For 12 crystals of space group R3 that contain oxygen, the table gives the maximum atomic spin moment and band gap obtained from HSE06 calculations in VASP. The crystal structures had been relaxed with PBEsol before these calculations. Mean atomic masses in the table follow directly from the formulas and are not results of the calculations.

| crystal | max. spin moment of an atom (μB) | mean atomic mass (u) | band gap (eV) |
|---|---|---|---|
| HfTiMn2O6 | 4.55 | 43 | 3.391 |
| BaZrFe2O6 | 4.12 | 44 | 3.388 |
| ScFeBi2O6 | 4.20 | 61 | 3.348 |
| CaTiFe2O6 | 4.12 | 30 | 3.295 |
| GaFe3O6 | 4.16 | 33 | 3.286 |
| AlFeBi2O6 | 4.19 | 60 | 3.171 |
| AlFe3O6 | 4.16 | 29 | 3.120 |
| GaFeSb2O6 | 4.18 | 47 | 2.765 |
| TiFe2PbO6 | 4.12 | 46 | 2.585 |
| Sc2TiBiO6 | 0.52 | 44 | 0.963 |
| HfCdCuSnO6 | 0.67 | 57 | 0.000 |
| CdCuSn2O6 | 0.68 | 51 | 0.000 |

- The band gap and the maximum atomic spin moment tend to rise together: crystals with a larger band gap mostly show a larger maximum atomic spin moment.
- The tendency does not hold for BaZrFe2O6 and AlFeBi2O6. Of the two, BaZrFe2O6 has the larger band gap (3.388 eV against 3.171 eV), while its maximum atomic spin moment is smaller: 4.12 μB against 4.19 μB.
- The 8 crystals that contain iron have a mean maximum atomic spin moment of 4.16 μB, the others one of 1.60 μB.